Results on distance to the site's neighbours, change in volume per atom and density of states near the Fermi level for point defects in crystals that contain silicon

So far, 10 point defects in crystals that contain silicon have been calculated with r2SCAN in VASP 6.6.1, and their distance to the site's neighbours, change in volume per atom and density of states near the Fermi level are listed in the table.

| crystal | crystal structure | defect | mean distance to neighbours (Å) | change in volume (%) | DOS within 0.4 eV of the Fermi level (states/eV per atom) |
|---|---|---|---|---|---|
| TiSi2 | Cmcm | 25% Sb | 3.0984 | 15.6 | 0.520 |
| NbSi2C3 | R3 | P-doped, cell of 24 atoms | 2.3056 | 4.1 | 0.282 |
| CoNiSi2Ge2 | R3m | Pd-doped, cell of 24 atoms | 2.4903 | 3.2 | 0.252 |
| TiPdPt2Si4 | Pm | 6.25% Sb | 2.7336 | 2.2 | 0.467 |
| CoIrSi4 | P4/mmm | Au-doped, cell of 24 atoms | 2.5436 | 1.7 | 0.262 |
| VSi2 | P6_422 | 11.1% Ti | 2.6029 | 1.2 | 0.410 |
| CaSiGe | R3m | 6.25% Sb | 2.6325 | 0.8 | 0.258 |
| PdPtSi2 | Pmc2_1 | 6.25% Ge | 2.6481 | 0.6 | 0.249 |
| ZrTiSi2 | Pmc2_1 | 25% Nb | 2.6943 | −2.1 | 0.367 |
| Si3C | P-4m2 | 16.7% P, +1.2% biaxial strain in the (001) plane | 2.2597 | −2.5 | 0.217 |

For distance to the site's neighbours, the range runs from 2.2597 Å for Si3C with 16.7% P up to 3.0984 Å for TiSi2 with 25% Sb. Where the density of states near the Fermi level is higher, the distance to the site's neighbours is usually larger too.

Against this trend, P-doped NbSi2C3 has a higher density of states near the Fermi level than PdPtSi2 with 6.25% Ge (0.282 states/eV per atom and 0.249 states/eV per atom), but its distance to the site's neighbours of 2.3056 Å is smaller than the 2.6481 Å of PdPtSi2 with 6.25% Ge. Averaged over the 3 crystals that contain titanium, the distance to the site's neighbours is 2.8421 Å, compared with 2.4975 Å for all others.